In the table, 9 point defects in crystals that contain iodine are given with their maximum atomic spin moment and maximum gap near the Fermi level, which were obtained from LDA calculations in CP2K. The crystal structures had been relaxed with PBEsol before these calculations.

\begin{tabular}{lrrrr}
\hline
crystal & crystal structure & defect & max. spin moment of an atom (μB) & max. gap near the Fermi level (eV) \\
\hline
CdHgPI & Pmm2 & Hg vacancy, cell of 31 atoms & 0.769 & 0.5 \\
RbCdH2I3O & Cc & N-doped, cell of 32 atoms & 0.772 & 1.2 \\
Rb2IBr & P4/mmm & H interstitial, cell of 33 atoms & 0.589 & 1.5 \\
AsI3 & – & Ge-doped, sheet, cell of 32 atoms & 0.145 & 1.7 \\
CrH12IN4Cl2 & C2/m & I-on-Cl antisite, cell of 40 atoms & 3.144 & 1.9 \\
CdI2 & – & 4.17\% S, sheet & 0.685 & 2.3 \\
Ca2IN & R-3m & Ca vacancy, cell of 27 atoms & 0.008 & 2.4 \\
Cs3Rb3IBr2Cl3 & Cmm2 & Te-doped, cell of 36 atoms & 0.804 & 2.7 \\
CsRbIBr & P4/mmm & 12.5\% Te & 0.919 & 2.8 \\
\hline
\end{tabular}

The largest maximum gap near the Fermi level in the table is found for CsRbIBr with 12.5% Te (2.8 eV), the smallest for the Hg vacancy in CdHgPI (0.5 eV). No clear relation between maximum gap near the Fermi level and maximum atomic spin moment is seen in this table.